# Table of refractive indices at 589 nm for crystals that contain mercury

The table lists refractive indices at 589 nm for 7 crystals that contain mercury, calculated with PBEsol in VASP 6.6.1. Mean atomic mass comes from the formula, not from the calculations.

| crystal | structure | mean atomic mass (u) | refractive index at 589 nm |
|---|---|---|---|
| Cu2HgSnSe4 | I-4 | 95.3 | 2.98 |
| Cu2HgSnTe4 | I-4 | 119.6 | 3.28 |
| Cu2HgSnSe4 | I-42m | 95.3 | 2.89 |
| Cu2HgSnS4 | I-4 | 71.8 | 2.98 |
| Mg2HgAs2 | P3m1 | 79.8 | 4.64 |
| HgS | P6_3/mmc | 116.3 | 2.83 |
| Mg5HgO6 | P-6m2 | 34.8 | 2.00 |

No clear relation between refractive index at 589 nm and mean atomic mass appears in this table. The refractive index at 589 nm is highest for Mg2HgAs2 at 4.64 and lowest for Mg5HgO6 at 2.00. Not all of these crystals need be possible to make. Calculations like these cannot tell, and some of the crystals exist only on paper.